Calculated lattice parameter b, density, band gap and lattice parameter c of crystals of space group C222

Calculations with r2SCAN+D3(BJ) in the unnamed plane-wave code were carried out for 7 crystals of space group C222. The table gives the resulting lattice parameter b, density, band gap and lattice parameter c.

| crystal | b (Å) | density (g/cm³) | band gap (eV) | c (Å) |
|---|---|---|---|---|
| AuSn2Bi2 | 12.493 | 10.3 | 0.00 | 6.68 |
| In2AuSn2 | 11.787 | 9.0 | 0.00 | 6.36 |
| AuSn2Sb2 | 12.300 | 8.7 | 0.00 | 6.60 |
| W2MoSi6 | 7.899 | 8.9 | 0.00 | 6.57 |
| ZrTiGe2O8 | 9.875 | 4.9 | 3.20 | 5.31 |
| ZrHf2TiO8 | 10.337 | 6.5 | 3.44 | 5.57 |
| Si2GeO6 | 8.989 | 2.9 | 5.45 | 5.64 |

The lattice parameter c ranges from 5.31 Å for ZrTiGe2O8 to 6.68 Å for AuSn2Bi2. In most cases, a crystal with a larger lattice parameter c also has a higher density.

AuSn2Sb2 and In2AuSn2 run against this tendency. AuSn2Sb2 has the larger lattice parameter c of the two (6.60 Å against 6.36 Å), yet its density is lower (8.7 g/cm³ against 9.0 g/cm³). Taking the 3 crystals that contain oxygen as a group gives a mean lattice parameter c of 5.51 Å, compared with 6.55 Å for the rest of the table.